Computed values: band gaps of crystals of space group P6_3mc

Below you will find 11 crystals of space group P6_3mc. Their band gaps were calculated with PBE, and CP2K 2026.2 was the program used. Before these calculations, the crystal structures had been relaxed with PBEsol. Only the mean atomic mass is not calculated here. It is simply derived from the formula of each crystal.

```json
[
  {"crystal": "CdS", "band gap (eV)": 1.2, "mean atomic mass (u)": 72.2},
  {"crystal": "LiZnSb", "band gap (eV)": 0.4, "mean atomic mass (u)": 64.7},
  {"crystal": "NbMnFe4", "band gap (eV)": 0.0, "mean atomic mass (u)": 61.9},
  {"crystal": "SiSn6O8", "band gap (eV)": 1.7, "mean atomic mass (u)": 57.9},
  {"crystal": "ZnS", "band gap (eV)": 2.2, "mean atomic mass (u)": 48.7},
  {"crystal": "Ga5C3N", "band gap (eV)": 0.3, "mean atomic mass (u)": 44.3},
  {"crystal": "AlGa2N3", "band gap (eV)": 2.5, "mean atomic mass (u)": 34.7},
  {"crystal": "MgZn2O3", "band gap (eV)": 1.4, "mean atomic mass (u)": 33.8},
  {"crystal": "MgS", "band gap (eV)": 3.5, "mean atomic mass (u)": 28.2},
  {"crystal": "VBC2", "band gap (eV)": 0.0, "mean atomic mass (u)": 21.4},
  {"crystal": "Mg6SiO8", "band gap (eV)": 0.6, "mean atomic mass (u)": 20.1}
]
```

Next, look at mean atomic mass against band gap. Here the values do not follow any clear pattern. Splitting the table into two groups helps. Those that contain sulfur, 3 crystals in all, average 2.3 eV in band gap, compared with 0.9 eV for the rest.